# Volume per atom and density of crystals that contain strontium

Calculations with PET-OMat-S in UPET provided the volume per atom and density of the 13 crystals that contain strontium in the table.

| crystal | volume per atom (Å³) | density (g/cm³) |
|---|---|---|
| Sr2Au3PdGe4 (C222) | 21.70 | 8.90 |
| BaSrTa2O6 (Amm2) | 13.72 | 8.26 |
| BaSr2Hf3O9 (P-3m1) | 14.39 | 7.63 |
| SrVBi2 (I4/mmm) | 30.47 | 7.58 |
| SrCu5 (P6/mmm) | 16.08 | 6.98 |
| BaSr3Pb4 (Cm) | 38.97 | 6.55 |
| SrAg2Se2 (P-3m1) | 25.32 | 6.05 |
| Sr2SnO4 (I4/mmm) | 15.37 | 5.52 |
| Ba2SrTi3O9 (P4mm) | 13.14 | 5.48 |
| SrGa2H2 (P-3m1) | 15.84 | 4.80 |
| SrMgZnN2 (P2/c) | 14.25 | 4.78 |
| SrAs2C (R-3m) | 34.99 | 2.96 |
| KSrCO3F (P-6m2) | 16.70 | 2.92 |

Sorting the crystals by density does not produce any clear ordering in volume per atom. The density equals the mean atomic mass divided by the volume per atom. With the mass in u and the volume in Å³, multiplication by 1.6605 gives the density in g/cm³.